## Computed values of minimum direct gaps for crystals that contain oxygen

The table below lists the minimum direct gaps of 12 crystals that contain oxygen, as I calculated them with GLLB-SC in GPAW 26.7.0. All calculations start from structures that I relaxed earlier with r2SCAN. No calculation was needed for the mean atomic mass, since the formula fixes it.

| crystal | minimum direct gap (eV) | mean atomic mass (u) |
|---|---|---|
| SiO2 (P3_221) | 10.18 | 20.03 |
| Ca2SiO4 (Pnma) | 8.37 | 24.61 |
| CaHfAl2O6 (R32) | 6.75 | 36.85 |
| ZrHfTiGeO8 (I-4) | 5.80 | 43.18 |
| HfSnO4 (P4/nbm) | 5.53 | 60.20 |
| BaO2 (I4/mmm) | 5.51 | 56.44 |
| ScGa2InO6 (R3) | 5.20 | 39.52 |
| HfTi3O8 (P2) | 4.93 | 37.51 |
| Sr2HfTiO6 (Fm-3m) | 4.87 | 49.76 |
| CdSnO3 (C2/m) | 2.55 | 55.82 |
| Au2O3 (Fdd2) | 2.20 | 88.39 |
| InCuO2 (R-3m) | 2.01 | 52.59 |

- The minimum direct gap and the mean atomic mass tend to move in opposite directions, with some exceptions.
- One deviation concerns HfSnO4 and Sr2HfTiO6: with 5.53 eV against 4.87 eV, HfSnO4 has the larger minimum direct gap, yet its mean atomic mass, 60.20 u, is higher than the 49.76 u of Sr2HfTiO6.
- The same break occurs between ZrHfTiGeO8 and HfTi3O8, too. In my data ZrHfTiGeO8 has a minimum direct gap of 5.80 eV and HfTi3O8 one of 4.93 eV, so the minimum direct gap of ZrHfTiGeO8 is larger. Even so, the mean atomic mass of ZrHfTiGeO8 comes out at 43.18 u, which is higher than the 37.51 u of HfTi3O8.
- Of the crystals listed, SiO2 has the largest minimum direct gap (10.18 eV) and InCuO2 the smallest minimum direct gap (2.01 eV).